### Films with (100) faces that contain germanium: calculated work function and mean nearest-neighbour distance

Gathered in the table are 7 films with (100) faces that contain germanium, together with their work function and mean nearest-neighbour distance as calculated with SIESTA using LDA.

```
crystal        crystal structure                     film  work function (eV)  mean nearest-neighbour distance (Å)
AlNi3Ge2(100)                  –   8 Å, Al at the surface                 4.1                                 2.33
Ni3SiGe2(100)                  –   8 Å, Si at the surface                 4.8                                 2.30
TiSiGe(100)                 Fdd2                    6.1 Å                 4.1                                 2.50
Ni4Si3Ge(100)                  –  10 Å, Ge at the surface                 4.7                                 2.28
Co2SiGe(100)                P2_1                    8.9 Å                 4.7                                 2.30
TiNiGe2(100)              Pmn2_1                    7.7 Å                 4.4                                 2.44
NiGe(100)                      –   8 Å, Ge at the surface                 4.6                                 2.33
```

- Ni4Si3Ge(100) has the smallest mean nearest-neighbour distance in the table, 2.28 Å, whereas that of TiSiGe(100), 2.50 Å, is the largest.
- In most of these crystals a larger mean nearest-neighbour distance is matched by a smaller work function, although this holds as a tendency rather than a rule.
- One pair that goes against it is Ni3SiGe2(100) and Ni4Si3Ge(100). Although Ni3SiGe2(100) has the larger mean nearest-neighbour distance, 2.30 Å compared with 2.28 Å, its work function of 4.8 eV is larger than the 4.7 eV of Ni4Si3Ge(100).